Using the unnamed code at the r2SCAN+rVV10 level, the outward shift of the neighbours, maximum shift of a host atom, defect formation energy and gap between filled and empty levels were worked out for 6 point defects in crystals that contain sulfur, as the table shows.

\begin{tabular}{lrrrrrr}
\hline
crystal & crystal structure & defect & mean outward shift of neighbours (Å) & max. shift of a host atom (Å) & defect formation energy (eV) & gap between filled and empty levels (eV) \\
\hline
PtSn2Se3S3 & Cm & Se-on-S antisite (site 2 of 3), cell of 36 atoms & 0.02 & 0.025 & 0.23 & 1.2 \\
PtSnS4 & P2/m & S-on-Pt antisite, cell of 24 atoms & 0.08 & 0.231 & 3.00 & 1.1 \\
Ge3SnSe2S2 & Pm & Sn-on-Ge antisite (site 4 of 4), cell of 32 atoms & 0.09 & 0.119 & -0.44 & 1.1 \\
SnS2 & CdI2 type & Sn vacancy, +1.6\% biaxial strain in the (0001) plane, cell of 26 atoms & 0.02 & 0.818 & 4.86 & 0.8 \\
SnPb5Se2S4 & Cmmm & S-on-Pb antisite (site 3 of 3), cell of 24 atoms & 0.11 & 0.273 & 2.99 & 0.0 \\
CdSn5S6 & Pm & Sn vacancy (site 4 of 5), cell of 23 atoms & 0.15 & 0.532 & 1.47 & 0.0 \\
\hline
\end{tabular}

Crystals with a larger maximum shift of a host atom mostly had a smaller gap between filled and empty levels. The tendency did not hold for the Sn vacancy in SnS2 and the S-on-Pb antisite in SnPb5Se2S4. Although the Sn vacancy in SnS2 had the larger maximum shift of a host atom, 0.818 Å against 0.273 Å, its gap between filled and empty levels was larger (0.8 eV against 0.0 eV). The energies given were for neutral defects, measured against the pure elements as the source and sink of atoms.